This data set contains 7 crystals of space group P2/m. For each, MACE with MACE-MPA-0 provides the calculated density and bulk modulus.

| crystal | density (g/cm³) | bulk modulus (GPa) |
|---|---|---|
| AgW3 | 16.983 | 229.26 |
| TiTa5Ru6 | 13.644 | 241.88 |
| TiTa3O8 | 8.489 | 216.47 |
| La2Fe3Ru3Si4 | 7.382 | 131.18 |
| Y6ScGaN8 | 5.703 | 150.49 |
| NaCrWS4 | 4.545 | 45.38 |
| NaLiMn2O4 | 3.956 | 104.16 |

At 16.983 g/cm³, the density of AgW3 is the highest in the table. NaLiMn2O4 sits at the other end with 3.956 g/cm³. A higher density generally goes with a higher bulk modulus in this table. AgW3 breaks the pattern relative to TiTa5Ru6. Its density is higher (16.983 g/cm³ against 13.644 g/cm³), while its bulk modulus is lower (229.26 GPa against 241.88 GPa).